## The surface energy, ionisation energy, minimum direct gap and mean nearest-neighbour distance of films that contain nitrogen

Using SIESTA with AM05, the surface energy, ionisation energy, minimum direct gap and mean nearest-neighbour distance were calculated for each of 6 films that contain nitrogen, and the table records the results.

| crystal | crystal structure | film | surface energy (J/m²) | ionisation energy (eV) | minimum direct gap (eV) | mean nearest-neighbour distance (Å) |
|---|---|---|---|---|---|---|
| AlN(11-20) | wurtzite | 7.8 Å | 2.522 | 5.7 | 2.9 | 1.8489 |
| TiHgN2(11-20) | P3m1 | 3.4 Å | 1.162 | 4.2 | 1.6 | 1.9090 |
| ZrNF(110) | half-Heusler | 3.6 Å | 0.614 | 5.5 | 3.6 | 2.0495 |
| InN(110) | zinc blende | 16.1 Å | 1.359 | 5.1 | 0.3 | 2.1525 |
| YSc2N3(110) | I4/mmm | 4.6 Å | 1.117 | 2.6 | 0.3 | 2.1564 |
| SrZnNF(100) | P4/nmm | 3.7 Å | 0.850 | 3.0 | 1.2 | 2.2044 |

Of all entries, AlN(11-20) had the highest ionisation energy (5.7 eV) and YSc2N3(110) the lowest ionisation energy (2.6 eV). On the whole, the mean nearest-neighbour distance was smaller where the ionisation energy was higher. One exception was ZrNF(110). Its ionisation energy of 5.5 eV was higher than the 4.2 eV of TiHgN2(11-20), but its mean nearest-neighbour distance of 2.0495 Å was larger than the 1.9090 Å of TiHgN2(11-20).